For this report, the density and volume per atom of 13 crystals that contain arsenic were calculated with optB86b-vdW using VASP, and the results are collected in the following table.

```
crystal               density (g/cm³)  volume per atom (Å³)
WAsBr (P-6m2)                   9.295                  20.2
WAsBr (P-3m1)                   9.260                  20.2
WAsBr (P6_3mc)                  9.181                  20.4
AsPTe3 (C2/m)                   6.002                  27.0
SnPbAs2 (R3m)                   5.825                  33.9
B3SbAs2 (P3m1)                  5.474                  15.4
GaIn3As4 (Cm)                   5.390                  27.5
In6SbAs3P2 (P3m1)               5.239                  29.0
AlIn2As3 (P3m1)                 4.944                  26.9
GaIn2AsP2 (P3m1)                4.819                  25.0
Al3In3SbAs3P2 (P31m)            4.453                  25.9
MgSiAs2 (I-42d)                 3.533                  23.8
Li6AsP (P-6m2)                  2.008                  15.3
```

The volume per atom ranges from 15.3 Å³ for Li6AsP, which has the smallest volume per atom, up to 33.9 Å³ for SnPbAs2, which has the largest volume per atom. For these crystals, the volume per atom and the density vary without any clear connection to each other. Since density is simply the mean atomic mass divided by the volume per atom, it follows directly from these two quantities. For a mass in u and a volume in Å³, the conversion to g/cm³ requires a factor of 1.6605.